For 11 point defects in crystals that contain lithium, the maximum gap near the Fermi level, distance to the site's neighbours and change in volume per atom were calculated with r2SCAN, using the unnamed code. The results are given in the following table.

```
crystal       crystal structure                                                             defect  max. gap near the Fermi level (eV)  mean distance to neighbours (Å)  change in volume (%)
LiNbO2                 P6_3/mmc                                         Br-doped, cell of 32 atoms                                0.59                             2.99                 31.20
LiCl                  rock salt                                         Mg-doped, cell of 54 atoms                                5.60                             2.74                  2.58
NaLiAu2I2Br4                 P1                                                           16.7% Se                                1.38                             2.67                 −2.37
Li2S               antifluorite                                                              5% Cl                                3.80                             2.63                  0.36
Li2In2SeS3                   C2                                                           12.5% Sn                                1.66                             2.62                  0.83
LiC                        Immm  Ca-doped, −1% biaxial strain in the (001) plane, cell of 64 atoms                                3.38                             2.53                  1.88
LiNbO3                      R3c                                                           12.5% Cu                                1.62                             2.39                  0.80
Li7TaO6                      R3                                          S-doped, cell of 56 atoms                                4.17                             2.30                  3.52
LiLa2FeO6                   R-3                                          S-doped, cell of 40 atoms                                0.96                             2.19                  3.97
LiNb3O8                    Cmcm                                         Cd-doped, cell of 48 atoms                                3.06                             2.04                  2.25
LiAuF6                      R-3                                         Ag-doped, cell of 32 atoms                                1.50                             1.90                 −0.42
```

Among these crystals the maximum gap near the Fermi level is largest for Mg-doped LiCl (5.60 eV) and smallest for Br-doped LiNbO2 (0.59 eV). Within this set, the distance to the site's neighbours gives no clear indication of the maximum gap near the Fermi level. With a distance to the site's neighbours of 2.63 Å, Li2S with 5% Cl is close to Li2In2SeS3 with 12.5% Sn (2.62 Å). The maximum gap near the Fermi level of the two is nonetheless quite different, 3.80 eV for Li2S with 5% Cl and 1.66 eV for Li2In2SeS3 with 12.5% Sn.